For 9 crystals of four elements we computed the maximum zone-centre phonon frequency without LO shift, elastic constant C11, minimum optical phonon frequency and Young's modulus at the PET-OMat-S level in UPET. The results are given in the following table.

```
crystal       structure  max. phonon at Γ, no LO shift (cm⁻¹)  C11 (GPa)  min. optical phonon at Γ (cm⁻¹)  Young's modulus (GPa)
Hf2CrCN2           P3m1                                   631     462.17                            87.40                    346
HfCrSiC             R3m                                   625     236.01                           150.93                    138
K2NaWF6           Fm-3m                                   529      82.03                           -79.99                     50
Al2InAsP2         I-4m2                                   412     128.92                            79.06                     97
Co3Ni5Si2Ge2       P3m1                                   362     312.25                            66.80                    141
V4Ni4Si3Sn        P-43m                                   360     240.61                           129.88                    191
ZrCo6NiGe5        P-6m2                                   351     274.84                           -77.21                    211
Pd2RuMo3Si3        P3m1                                   320     215.26                            47.96                     78
ZnPb2Te2Se       I4/mmm                                   210      44.30                          -112.67                     36
```

Crystals with a higher Young's modulus tend to have a higher elastic constant C11 as well, though not in every case. The trend does not hold for Al2InAsP2 and Pd2RuMo3Si3. The Young's modulus is 97 GPa for Al2InAsP2 and 78 GPa for Pd2RuMo3Si3, while the elastic constant C11 is 128.92 GPa for Al2InAsP2, which is lower than the 215.26 GPa of Pd2RuMo3Si3. The highest Young's modulus in the table belongs to Hf2CrCN2 (346 GPa), and the lowest to ZnPb2Te2Se (36 GPa). A negative entry in the phonon frequencies above marks an imaginary frequency. Where one appears, the structure is not stable as given. These results do not tell us which of the crystals can be made. Some of them exist only on paper.